For 20 crystals of space group I4_1/amd I have computed the mean nearest-neighbour distance, elastic constant C13 and elastic constant C33 with PBEsol, using VASP 6.6.1. The results are collected in the table below.

```
crystal  mean nearest-neighbour distance (Å)  C13 (GPa)  C33 (GPa)
AgSn                                    3.03         65         96
LiAg                                    2.77         50         82
Ge2Sn                                   2.55         40         89
AuBr                                    2.41         14         36
SiGe2                                   2.40         50        130
ScInN2                                  2.23        138        326
LiYO2                                   2.22         79         87
LuVS4                                   2.22         42        132
ZrSiS4                                  2.21         61        228
TiSiS4                                  2.18         57        261
LiLuO2                                  2.17         78         87
MoB                                     2.08        197        588
CaZnO2                                  2.08        106        314
BaCu2O2                                 1.99         68        168
YSbO4                                   1.95         92        284
ScSbO4                                  1.93        109        304
CaWO4                                   1.88         47        148
HfSiO4                                  1.71        153        492
InPO4                                   1.66        126        397
BSbO4                                   1.58        161        588
```

Of the crystals in the table, AgSn has the largest mean nearest-neighbour distance, 3.03 Å, and BSbO4 the smallest, 1.58 Å. There is a tendency, though not a strict one, for the elastic constant C33 to decrease as the mean nearest-neighbour distance increases. A counterexample: ScInN2 (mean nearest-neighbour distance 2.23 Å, elastic constant C33 326 GPa) and CaWO4 (mean nearest-neighbour distance 1.88 Å, elastic constant C33 148 GPa). The mean nearest-neighbour distance of ScInN2 is larger, yet its elastic constant C33 is higher. Although the mean nearest-neighbour distance of ScInN2 (2.23 Å) is close to that of LiYO2 (2.22 Å), their elastic constants C33 differ markedly, at 326 GPa and 87 GPa.